Computed formation energy and mean nearest-neighbour distance for crystals that contain tungsten

The table lists the formation energy and mean nearest-neighbour distance of 15 crystals that contain tungsten, calculated with PET-OMat-S in UPET.

```json
[
  {"crystal": "TaRhW2", "structure": "P4/mmm", "formation energy (eV/atom)": 0.03, "mean nearest-neighbour distance (Å)": 2.723},
  {"crystal": "TiAlWMo", "structure": "F-43m", "formation energy (eV/atom)": -0.13, "mean nearest-neighbour distance (Å)": 2.732},
  {"crystal": "Ga3W2", "structure": "P4/m", "formation energy (eV/atom)": 0.30, "mean nearest-neighbour distance (Å)": 2.592},
  {"crystal": "VW", "structure": "CsCl type", "formation energy (eV/atom)": -0.07, "mean nearest-neighbour distance (Å)": 2.671},
  {"crystal": "CoW2B2", "structure": "Immm", "formation energy (eV/atom)": -0.46, "mean nearest-neighbour distance (Å)": 2.113},
  {"crystal": "Ta2W3CN4", "structure": "Amm2", "formation energy (eV/atom)": -0.58, "mean nearest-neighbour distance (Å)": 2.207},
  {"crystal": "W5Mo", "structure": "Cmmm", "formation energy (eV/atom)": 0.00, "mean nearest-neighbour distance (Å)": 2.752},
  {"crystal": "Co3Ni3W2", "structure": "Pmmm", "formation energy (eV/atom)": 0.01, "mean nearest-neighbour distance (Å)": 2.519},
  {"crystal": "CrAl8W", "structure": "C2/m", "formation energy (eV/atom)": -0.11, "mean nearest-neighbour distance (Å)": 2.656},
  {"crystal": "HfTaW2Si4", "structure": "Pm", "formation energy (eV/atom)": -0.28, "mean nearest-neighbour distance (Å)": 2.527},
  {"crystal": "Nb2Cr3WN6", "structure": "Cmmm", "formation energy (eV/atom)": -0.50, "mean nearest-neighbour distance (Å)": 2.101},
  {"crystal": "TiWN2", "structure": "R-3m", "formation energy (eV/atom)": -0.85, "mean nearest-neighbour distance (Å)": 2.138},
  {"crystal": "TiNbWN3", "structure": "Imm2", "formation energy (eV/atom)": -0.89, "mean nearest-neighbour distance (Å)": 2.122},
  {"crystal": "ReW4", "structure": "R-3m", "formation energy (eV/atom)": 0.03, "mean nearest-neighbour distance (Å)": 2.737},
  {"crystal": "WMo7", "structure": "P2/m", "formation energy (eV/atom)": 0.00, "mean nearest-neighbour distance (Å)": 2.737}
]
```

Most crystals with a larger mean nearest-neighbour distance also show a higher formation energy. Compared with Co3Ni3W2, TiAlWMo goes against the tendency. Its mean nearest-neighbour distance is larger (2.732 Å against 2.519 Å), but its formation energy is lower (-0.13 eV/atom against 0.01 eV/atom). Another exception concerns W5Mo and Ga3W2. The mean nearest-neighbour distance of W5Mo is larger (2.752 Å against 2.592 Å), but its formation energy is lower (0.00 eV/atom against 0.30 eV/atom for Ga3W2). Averaged over the 4 crystals that contain nitrogen, the formation energy is -0.70 eV/atom. The remaining crystals average -0.06 eV/atom. Of all entries, Ga3W2 has the highest formation energy (0.30 eV/atom) and TiNbWN3 the lowest formation energy (-0.89 eV/atom).